Listed below are the lattice parameter a and density of states near the Fermi level of 10 crystals of space group F-43m, as calculated with LDA in VASP 6.6.1.

```
crystal  a (Å)  DOS within 0.2 eV of the Fermi level (states/eV per atom)
CsKWF6    8.47                                                       1.62
ZrNi5     6.54                                                       1.11
TiNi5     6.41                                                       1.05
CsKCrF6   8.32                                                       0.82
CsKMoF6   8.46                                                       0.81
AlNi2Au   5.85                                                       0.57
Ni2AuSn   6.10                                                       0.56
TiVIrMo   6.06                                                       0.43
Li2AgSn   6.39                                                       0.25
Be5Pd     5.90                                                       0.14
```

Values of the density of states near the Fermi level range from 0.14 states/eV per atom for Be5Pd to 1.62 states/eV per atom for CsKWF6. A broad positive relation between lattice parameter a and density of states near the Fermi level is seen: the crystals with a larger lattice parameter a mostly show a higher density of states near the Fermi level.

An exception to this tendency is provided by Li2AgSn and AlNi2Au: Li2AgSn has the larger lattice parameter a of the two (6.39 Å against 5.85 Å), yet its density of states near the Fermi level (0.25 states/eV per atom) is lower than that of AlNi2Au (0.57 states/eV per atom). Nearly matching lattice parameters a (6.41 Å and 6.39 Å) are found for TiNi5 and Li2AgSn, yet their densities of states near the Fermi level of 1.05 states/eV per atom and 0.25 states/eV per atom are clearly distinct. Averaged over the 3 crystals that contain potassium, the density of states near the Fermi level is 1.08 states/eV per atom. For the other crystals, the average is 0.59 states/eV per atom.